**Comparing maximum gap near the Fermi level, substitution energy and change in volume per atom across point defects in crystals that contain phosphorus**

Here we have calculated the maximum gap near the Fermi level, substitution energy and change in volume per atom for 7 point defects in crystals that contain phosphorus, using PBEsol as the method and VASP as the program, and collected the results in a table.

| crystal | crystal structure | defect | max. gap near the Fermi level (eV) | substitution energy (eV) | change in volume (%) |
|---|---|---|---|---|---|
| AlP | wurtzite | Se-doped, cell of 36 atoms | 1.834 | 0.6 | 0.54 |
| AlInP2 | P-4m2 | Cd-doped, cell of 32 atoms | 1.516 | 1.7 | 1.16 |
| AlGa2P3 | P3m1 | Zn-doped, cell of 48 atoms | 1.388 | 1.4 | -0.22 |
| GaP | wurtzite | In-doped, cell of 36 atoms | 1.252 | 0.6 | 1.36 |
| Al2Ga3As2P3 | Cm | Ge-doped, cell of 30 atoms | 1.147 | 1.8 | 0.34 |
| Al2Ga2As3P | Pm | Zn-doped, cell of 32 atoms | 1.096 | 0.8 | -0.30 |
| Al3Sb2P | I-4m2 | Se-doped, cell of 30 atoms | 0.696 | 0.3 | 1.11 |

If we sort the table by maximum gap near the Fermi level, Se-doped AlP comes out on top with 1.834 eV, and Se-doped Al3Sb2P sits at the bottom with 0.696 eV. The maximum gap near the Fermi level and the substitution energy do not seem to follow each other in any clear way for the crystals listed. The defects considered are neutral, and each energy is given for atoms that are exchanged with the pure elements.